The table below covers 9 crystals that contain oxygen. The band gaps in it were calculated with LDA (VWN), using FLEUR MaX-R8.1. We took the structures as relaxed with HSE06 and then ran the calculations on them. The mean atomic mass column is just worked out from the formula of each crystal.

```
crystal	structure	mean atomic mass (u)	band gap (eV)
SrO	NiAs type	52	2.914
LuScV2O8	I-4m2	37	2.751
SnO2	Fd-3m	50	1.913
SrSnO3	Imma	51	1.825
SrCaTi2O6	P4/mmm	32	1.802
Sr2VAlO6	Fm-3m	35	1.269
Rb2K2Br2O	I4/mmm	61	0.792
Cs2Rb2Br2O	I4/mmm	88	0.253
BaCaAlRuO6	F-43m	40	0.000
```

Among these crystals, SrO has the largest band gap, 2.914 eV, while BaCaAlRuO6 has the smallest, 0.000 eV. If you try to match mean atomic mass against band gap, nothing systematic comes out here.

Band gaps calculated with LDA (VWN) are usually smaller than measured ones.